The following table contains calculated values of the shear modulus, formation energy and lattice parameter a for 8 crystals of space group P-43m that contain carbon. The calculations were performed in GPAW 26.7.0 with PBEsol.

| crystal | shear modulus (GPa) | formation energy (eV/atom) | a (Å) |
|---|---|---|---|
| Si3SnC4 | 146.97 | 0.084 | 4.5267 |
| Si5C3 | 111.89 | 0.171 | 4.6456 |
| Si4Ge3C | 63.09 | 0.216 | 5.2506 |
| Si4GeC3 | 104.28 | 0.217 | 4.6644 |
| Si3PbC4 | 133.91 | 0.302 | 4.5729 |
| ZrSn3C4 | 61.91 | 0.572 | 5.0390 |
| GeSn4C3 | 54.77 | 0.783 | 5.3026 |
| Sn5C3 | 37.01 | 0.943 | 5.4230 |

- The data indicate that shear modulus and formation energy tend to move in opposite directions. A higher shear modulus is mostly accompanied by a lower formation energy.
- This does not hold for Si3PbC4 and Si4Ge3C. The shear modulus is 133.91 GPa for Si3PbC4 and 63.09 GPa for Si4Ge3C, whereas the formation energy is 0.302 eV/atom for Si3PbC4 and 0.216 eV/atom for Si4Ge3C, so that the formation energy of Si3PbC4 is higher.
- The shear modulus is nearly the same for Si4Ge3C and ZrSn3C4 (63.09 GPa and 61.91 GPa), but their formation energies differ clearly, at 0.216 eV/atom and 0.572 eV/atom.
- A mean formation energy of 0.198 eV/atom is obtained for the 5 crystals that contain silicon, against 0.766 eV/atom for all others.
- The highest formation energy in the table belongs to Sn5C3 (0.943 eV/atom). The lowest belongs to Si3SnC4 (0.084 eV/atom).